Elastic constant C12, longitudinal speed of sound and volume per atom of crystals of space group Pm-3m

The table covers 18 crystals of space group Pm-3m. Each row gives elastic constant C12, longitudinal speed of sound and volume per atom as calculated with MACE-MPA-0, using MACE.

| crystal | C12 (GPa) | longitudinal speed of sound (km/s) | volume per atom (Å³) |
|---|---|---|---|
| AlFe3C | 122 | 7.6 | 10.510 |
| AlCo3C | 116 | 7.1 | 10.286 |
| HfNb3N4 | 177 | 6.5 | 11.220 |
| Hf3TiN4 | 164 | 6.3 | 11.239 |
| ZnNi3C | 110 | 5.9 | 10.587 |
| Fe3PdN | 99 | 5.3 | 11.286 |
| Cr3InN | 81 | 5.2 | 12.136 |
| Y3GaO | 45 | 5.0 | 20.936 |
| Nb15Al | 128 | 4.8 | 18.079 |
| As | 17 | 4.8 | 20.233 |
| Eu3CoO4 | 45 | 4.7 | 14.948 |
| BaEu3O4 | 42 | 4.4 | 18.083 |
| Li3InB | 2 | 4.1 | 16.322 |
| Ba4Se3S | 20 | 4.0 | 36.292 |
| Ba3SnO | 24 | 3.6 | 33.157 |
| Ba3GaO | 19 | 3.3 | 32.733 |
| Zn3PbTe4 | 27 | 3.2 | 27.439 |
| Cd3PbTe4 | 24 | 3.0 | 30.632 |

I see a tendency for the longitudinal speed of sound to be lower in crystals whose volume per atom is larger. Y3GaO and Li3InB go against this: Y3GaO has the larger volume per atom (20.936 Å³ against 16.322 Å³), yet its longitudinal speed of sound is higher, 5.0 km/s against 4.1 km/s. The volume per atom ranges from 10.286 Å³ for AlCo3C up to 36.292 Å³ for Ba4Se3S.